Crystals that contain chlorine: effective hole mass, minimum direct gap, density and volume per atom

Collected here are 14 crystals that contain chlorine together with their effective hole mass, minimum direct gap, density and volume per atom, as calculated in VASP with PBE.

| crystal | structure | hole mass (mₑ) | minimum direct gap (eV) | density (g/cm³) | volume per atom (Å³) |
|---|---|---|---|---|---|
| Cs2Pb2I3Cl3 | P-4m2 | 0.3 | 1.889 | 4.26 | 45.5 |
| Cs2Pb2I3Cl3 | Pmm2 | 0.3 | 1.911 | 4.28 | 45.3 |
| Cs2Sn2I3Cl3 | Pmmm | 0.1 | 0.332 | 3.81 | 43.1 |
| Cs2SnI3Cl3 | R3m | 0.9 | 0.998 | 3.73 | 43.1 |
| Cs2Pb2Br3Cl3 | P-4m2 | 0.2 | 1.967 | 4.19 | 40.7 |
| CsPbCl3 | cubic perovskite | 0.2 | 2.177 | 3.97 | 37.4 |
| Cs3Sb2Cl9 | P321 | 1.0 | 2.492 | 3.18 | 35.9 |
| CsK3Cl4 | R-3m | 1.8 | 4.930 | 2.31 | 35.2 |
| Cs3SbAsCl9 | P3m1 | 1.2 | 2.529 | 3.17 | 34.3 |
| Na4I3Cl | Pm-3m | 0.9 | 3.789 | 3.26 | 32.4 |
| Cs2HfWCl6 | P-3m1 | 1.2 | 0.627 | 4.80 | 29.1 |
| Ag2ICl | R-3m | 0.5 | 0.636 | 6.13 | 25.6 |
| BaSrCl2F2 | Imma | 1.5 | 5.678 | 4.15 | 22.3 |
| Na2HCl | R-3m | 2.1 | 4.069 | 1.80 | 19.0 |

At 2.1 mₑ, the effective hole mass of Na2HCl is the largest in the table. At the other end stands Cs2Sn2I3Cl3, whose effective hole mass of 0.1 mₑ is the smallest. Crystals with a larger volume per atom tend to have a smaller effective hole mass. CsK3Cl4 and Ag2ICl provide a counterexample. The volume per atom of CsK3Cl4 is larger (35.2 Å³ against 25.6 Å³), but the effective hole mass of CsK3Cl4 is larger (1.8 mₑ against 0.5 mₑ). The comparison of Cs2Pb2I3Cl3 (P-4m2) and Cs2Sn2I3Cl3 gives one more exception, because Cs2Pb2I3Cl3 (P-4m2) has the larger volume per atom (45.5 Å³ against 43.1 Å³) and still an effective hole mass that is larger, namely 0.3 mₑ for Cs2Pb2I3Cl3 (P-4m2) compared with 0.1 mₑ for Cs2Sn2I3Cl3. Averaged over the 4 crystals that contain lead, the effective hole mass comes to 0.2 mₑ. For the remaining crystals the mean is 1.1 mₑ.

Because PBE tends to give slightly larger volumes than measured, the densities it yields are usually slightly too low.